# Bulk modulus and estimated Vickers hardness of crystals of space group Pm

For 17 crystals of space group Pm I calculated the bulk modulus and estimated Vickers hardness with PET-OMat-S+D3(BJ), running the calculations in UPET. The table lists the results.

```
crystal         bulk modulus (GPa)  estimated Vickers hardness (GPa)
Si5GeN8                        227                                16
Si5SnN8                        169                                13
Si3Ge2SnN8                     150                                12
AlGa3In4N8                     148                                11
Ga2B2Sb2AsP                     80                                 6
Al4SbAsP2                       72                                 5
Ga4SbAsP2                       66                                 6
Al2In2SbAsP2                    62                                 5
AlGaSbAs                        58                                 5
AlGaInSbAs2                     57                                 4
AlIn3SbAsP2                     57                                 4
In8As5P3                        57                                 4
Al2GaInSb2As2                   53                                 4
AlInSbAs                        53                                 4
Ga2In2Sb2AsP                    52                                 4
AlGaInSb2As                     52                                 4
Al2Ga2In2Sb5As                  49                                 4
```

I see a tendency for crystals with a higher estimated Vickers hardness to have a higher bulk modulus too, with some exceptions. Compare Ga4SbAsP2 with Al4SbAsP2. With 6 GPa against 5 GPa, Ga4SbAsP2 has a higher estimated Vickers hardness, yet its bulk modulus of 66 GPa is lower than the 72 GPa of Al4SbAsP2. I find the highest bulk modulus for Si5GeN8 (227 GPa) and the lowest bulk modulus for Al2Ga2In2Sb5As (49 GPa). The mean bulk modulus comes to 182 GPa over the 3 crystals that contain silicon, and to 65 GPa over all others.